## Calculated formation energy, density and volume per atom of crystals of space group R-3m

The table lists the formation energy, density and volume per atom of 9 crystals of space group R-3m, calculated with PET-OMAD-S in UPET.

| crystal | formation energy (eV/atom) | density (g/cm³) | volume per atom (Å³) |
|---|---|---|---|
| Nb2WMo2 | -0.0706 | 11.50 | 16.221 |
| NbMo3 | -0.0561 | 10.00 | 15.805 |
| WMoB4 | -0.4323 | 9.89 | 9.040 |
| GaIn4Sb4As | -0.0007 | 7.09 | 25.546 |
| Zr4C3N | -1.2380 | 6.90 | 12.491 |
| NaCu4Sb2 | -0.0807 | 6.67 | 18.506 |
| Cd4SeS3 | -0.5220 | 6.37 | 20.370 |
| MgSiSb2 | 0.0155 | 5.22 | 23.517 |
| Ti2AlB6 | -0.7535 | 4.12 | 8.398 |

No crystal in the table has a volume per atom above that of GaIn4Sb4As, which is 25.546 Å³, and none has one below that of Ti2AlB6, which is 8.398 Å³. As a tendency, a higher formation energy goes with a larger volume per atom. A few crystals may depart from it. An exception can be seen in NbMo3 and Cd4SeS3. With a formation energy of -0.0561 eV/atom against -0.5220 eV/atom, NbMo3 has the higher formation energy, and still its volume per atom is smaller: 15.805 Å³ against 20.370 Å³ for Cd4SeS3. Averaged over the 3 crystals that contain antimony, the volume per atom comes to 22.523 Å³, compared with 13.721 Å³ for the rest.